### Table: mean nearest-neighbour distance and elastic constant C44 for crystals of three elements

Below are 16 crystals of three elements with their mean nearest-neighbour distance and elastic constant C44. The values were calculated with SevenNet-0, using SevenNet 0.13.0. Unlike the other columns, the mean atomic mass follows directly from the formula.

| crystal | structure | mean atomic mass (u) | mean nearest-neighbour distance (Å) | C44 (GPa) |
|---|---|---|---|---|
| TiSiO4 | P-42_1m | 23 | 1.82 | 132 |
| MgTiO3 | R3c | 24 | 1.90 | 54 |
| TaSi7C8 | R3m | 30 | 1.90 | 87 |
| Ca2PbH6 | P-3m1 | 33 | 2.33 | 24 |
| MnAl4Cu | I422 | 38 | 2.50 | 20 |
| MgSiAs2 | I-42d | 51 | 2.45 | 23 |
| HfTiC2 | R3m | 63 | 2.08 | 33 |
| Hf3WC4 | R-3m | 96 | 2.27 | 157 |
| MgCdTe2 | P-4m2 | 98 | 2.83 | 14 |
| CrPtAs | P-62m | 107 | 2.59 | 6 |
| Y2CoSn8 | P4/mmm | 108 | 2.99 | 6 |
| Ba3InO | Pm-3m | 109 | 3.00 | 15 |
| Ni2BiSb | P-6m2 | 112 | 2.58 | 27 |
| Pd3PtTe4 | P-3m1 | 128 | 2.78 | 7 |
| Cd3PbTe4 | R3m | 132 | 2.90 | 6 |
| Hg4TeSe3 | P3m1 | 146 | 2.73 | 7 |

For the 3 crystals that contain carbon, the elastic constant C44 averages 92 GPa. The remaining crystals average 26 GPa. As a tendency, a larger mean nearest-neighbour distance goes with a lower elastic constant C44. An exception is Ba3InO: its mean nearest-neighbour distance is larger than that of CrPtAs (3.00 Å against 2.59 Å), yet its elastic constant C44 is higher (15 GPa against 6 GPa). Likewise, the mean nearest-neighbour distance of Hf3WC4 is larger than that of MgTiO3 (2.27 Å and 1.90 Å), yet its elastic constant C44 is higher, with 157 GPa for Hf3WC4 and 54 GPa for MgTiO3.